**Crystals of three elements and their calculated band gaps**

The following values are calculated, not measured: band gaps for 7 crystals of three elements, obtained with PBE0@PBE in GPAW. The geometries used here come from an earlier relaxation with PBE. The mean atomic mass is not a result of the calculations. It follows directly from the formula.

```
crystal,structure,band gap (eV),mean atomic mass (u)
CsSnI3,P4/mbm,1.74,126.5
ZrHf3O8,Pmm2,7.11,62.9
Sr2HfO4,Pbam,5.84,59.7
KSbO3,R-3,4.94,41.8
HfSi2O6,C222,7.37,36.7
Al2GaP3,P3m1,2.93,36.1
GaAlN2,P-6m2,3.49,31.2
```

I see no clear relation between the mean atomic mass and the band gap in this table. With mean atomic masses of 36.7 u and 36.1 u, HfSi2O6 and Al2GaP3 hardly differ in this respect, whereas their band gaps of 7.37 eV and 2.93 eV do. Averaged over the 4 crystals that contain oxygen, the band gap is 6.32 eV. For the rest of the table the mean is 2.72 eV. Of the crystals listed, HfSi2O6 has the largest band gap, at 7.37 eV, while CsSnI3 has the smallest, at 1.74 eV.